# Calculated effective hole mass and minimum direct gap of crystals that contain silver

The entries of the following table give the effective hole mass and minimum direct gap of 11 crystals that contain silver, as computed with LDA in GPAW 26.7.0. The geometries were taken from an earlier relaxation with PBEsol. The mean atomic mass given in the table is not a calculated result but follows directly from the chemical formula.

| crystal | hole mass (mₑ) | minimum direct gap (eV) | mean atomic mass (u) |
|---|---|---|---|
| Cs2LaAgCl6 (Fm-3m) | 0.82 | 3.52 | 72.53 |
| AgCl (rock salt) | 0.63 | 2.97 | 71.66 |
| ScAgO2 (P6_3/mmc) | 1.39 | 2.74 | 46.21 |
| Cs2AgBiCl6 (Fm-3m) | 0.39 | 2.57 | 79.54 |
| Cs2AgSbCl6 (Fm-3m) | 0.36 | 2.21 | 70.81 |
| Cs2AgAsCl6 (Fm-3m) | 0.36 | 2.18 | 66.13 |
| Cs2AgPCl6 (Fm-3m) | 0.36 | 1.86 | 61.74 |
| NbAg3Se4 (P-43m) | 0.59 | 1.74 | 91.55 |
| YAgTeS (R3m) | 0.23 | 1.53 | 89.11 |
| Ag2ICl (P3m1) | 0.43 | 0.69 | 94.52 |
| InAg3S2 (Ibam) | 0.18 | 0.55 | 83.76 |

On the whole, the minimum direct gap follows the effective hole mass, with crystals of larger effective hole mass mostly showing a larger minimum direct gap. Comparing NbAg3Se4 with Cs2AgSbCl6 shows a departure from the tendency: NbAg3Se4 has the larger effective hole mass (0.59 mₑ versus 0.36 mₑ) but the smaller minimum direct gap (1.74 eV versus 2.21 eV). The two ends of the range in effective hole mass are marked by ScAgO2, with 1.39 mₑ, and by InAg3S2, with 0.18 mₑ.